This table holds calculated density and mean nearest-neighbour distance for 19 crystals that contain molybdenum. The calculations used r2SCAN and were run in VASP 6.6.1.

```
crystal,structure,density (g/cm³),mean nearest-neighbour distance (Å)
Ti5Al10Mo,P4mm,4.02,2.7430
Al2WMo,C2/m,9.14,2.6896
Ru2Mo,C2/m,11.58,2.6315
Ag3Mo5,C2/m,10.28,2.6011
W5Mo3,R32,15.56,2.5992
MoAs2,C2/m,8.01,2.5447
AlPtMo6,P-4m2,10.77,2.5396
TiNbMo2Si8,Pm,5.47,2.5345
TiMoSi4,F222,5.18,2.5036
WMoSe6,P4mm,4.49,2.3369
Zr4MoN5,Immm,7.55,2.2506
Hf2MoN3,P-3m1,12.36,2.2049
Ta2Mo4CN5,P3m1,11.04,2.1861
WMo2N3,P6_3/mmc,11.51,2.1707
Nb2MoN3,P4/mmm,8.46,2.1516
WMo3N2,C2/m,11.39,2.1160
Na2MoO3,C2/m,4.75,2.0836
CdMoSiO6,P312,5.44,1.8603
MoN2,P6_3/mmc,7.25,1.6174
```

We find no clear trend of the density with the mean nearest-neighbour distance in this set.